The table lists the defect formation energy and gap between filled and empty levels of 17 selenium vacancies. All values were calculated with r2SCAN in VASP.

```
crystal,crystal structure,defect,defect formation energy (eV),gap between filled and empty levels (eV)
K2Se3,Cmc2_1,"Se vacancy (7-fold site), cell of 29 atoms",-0.7,0.942
Sn4Se3S5,R3m,"Se vacancy, cell of 23 atoms",1.7,0.234
Sn3Se2S4,–,"Se vacancy, sheet, cell of 26 atoms",1.7,0.939
GaCuHg2Se4,I-42m,"Se vacancy, cell of 31 atoms",2.0,0.486
Ge3SnSe3S,R3m,"Se vacancy (site 2 of 3), cell of 31 atoms",2.4,0.000
GaCd2AgSe4,Pmn2_1,"Se vacancy (site 2 of 3), cell of 31 atoms",2.7,1.253
ZnCd6Se3S4,R3m,"Se vacancy (site 3 of 3), cell of 41 atoms",2.8,1.218
Cd3Se2S,Cm,"Se vacancy (site 3 of 4), cell of 35 atoms",2.8,1.730
Zn2InCuSe4,I-42m,"Se vacancy, cell of 31 atoms",2.8,1.002
GaInSeS,–,"Se vacancy, sheet, cell of 35 atoms",3.3,0.958
Zn2SeS,R3m,"Se vacancy, cell of 27 atoms",3.5,2.560
Zn4SeS3,Amm2,"Se vacancy, cell of 47 atoms",3.6,2.325
Mg4CdSe5,R3m,"Se vacancy (site 1 of 5), cell of 29 atoms",3.9,2.121
MgZn4Se4S,R3m,"Se vacancy (site 3 of 4), cell of 29 atoms",4.0,2.066
LuTlSe2,R-3m,"Se vacancy, cell of 27 atoms",4.1,0.656
Mg2SeS,Cm,"Se vacancy (site 2 of 3), cell of 35 atoms",4.4,2.261
Mg6TeSe3S2,P3m1,"Se vacancy (site 3 of 3), cell of 47 atoms",4.7,1.751
```

At the top of the range in gap between filled and empty levels stands the Se vacancy in Zn2SeS, with 2.560 eV. At the bottom stands the Se vacancy in Ge3SnSe3S, with 0.000 eV. Crystals with a larger gap between filled and empty levels mostly have a higher defect formation energy as well. This is a tendency, not a strict rule. Against this tendency, the defect formation energy of the Se vacancy in Cd3Se2S (2.8 eV) is lower than that of the Se vacancy in LuTlSe2 (4.1 eV), although the Se vacancy in Cd3Se2S has a larger gap between filled and empty levels (1.730 eV against 0.656 eV). Nearly equal gap between filled and empty levels does not mean equal defect formation energy here. The Se vacancy in K2Se3 has 0.942 eV and −0.7 eV. The Se vacancy in Sn3Se2S4 has 0.939 eV and 1.7 eV. All defects are taken as neutral, and their energies refer to atoms exchanged with the pure elements.